## Crystals of space group P6_3/mmc: density and elastic constant C44

The numbers below are calculated, not measured: density and elastic constant C44 for 6 crystals of space group P6_3/mmc, obtained with LDA in SIESTA 5.4.2.

| crystal | density (g/cm³) | C44 (GPa) |
|---|---|---|
| Ge | 5.317 | 37.84 |
| BaInP | 5.627 | 28.89 |
| Sn | 5.748 | 19.73 |
| InCuO2 | 6.564 | 11.66 |
| InSe | 5.660 | 10.95 |
| LiSnPb | 7.351 | 3.90 |

On the whole, density and elastic constant C44 move in opposite directions here. Where the density is higher, the elastic constant C44 is usually lower. For Sn and InSe, the density is 5.748 g/cm³ and 5.660 g/cm³, and the elastic constant C44 is 19.73 GPa and 10.95 GPa. Here the crystal with the higher density has the higher elastic constant C44, against the tendency. With a density of 5.627 g/cm³ for BaInP and 5.660 g/cm³ for InSe, the two are close in that respect, yet the elastic constant C44 is quite different (28.89 GPa versus 10.95 GPa). The density ranges from 5.317 g/cm³ for Ge up to 7.351 g/cm³ for LiSnPb. As a rule, LDA underestimates volumes slightly, so the densities come out slightly high.